Using VASP 6.6.1 at the PBE level, we computed the formation energy and density of states at the Fermi level of 6 crystals of two elements. The table collects these results. The mean atomic mass is included for comparison. It is taken from the formula and does not depend on the calculations.

| crystal | structure | formation energy (eV/atom) | DOS at the Fermi level (states/eV per atom) | mean atomic mass (u) |
|---|---|---|---|---|
| FeB | Cmcm | -0.3752 | 0.78 | 33 |
| InN | rock salt | 0.3052 | 0.01 | 64 |
| CaGa5 | F-43m | -0.1885 | 0.60 | 65 |
| Ni5Pt | C2/m | -0.0432 | 1.68 | 81 |
| Cd4Co3 | C2/m | 0.2890 | 0.58 | 89 |
| Ir4C | Pm-3m | 0.6514 | 1.25 | 156 |

In most cases, the crystal with the higher formation energy also has the higher mean atomic mass. A counterexample is found in InN and Ni5Pt: 0.3052 eV/atom against -0.0432 eV/atom in formation energy, so InN has the higher formation energy, but 64 u against 81 u in mean atomic mass, so its mean atomic mass is lower. The formation energy ranges from -0.3752 eV/atom for FeB to 0.6514 eV/atom for Ir4C.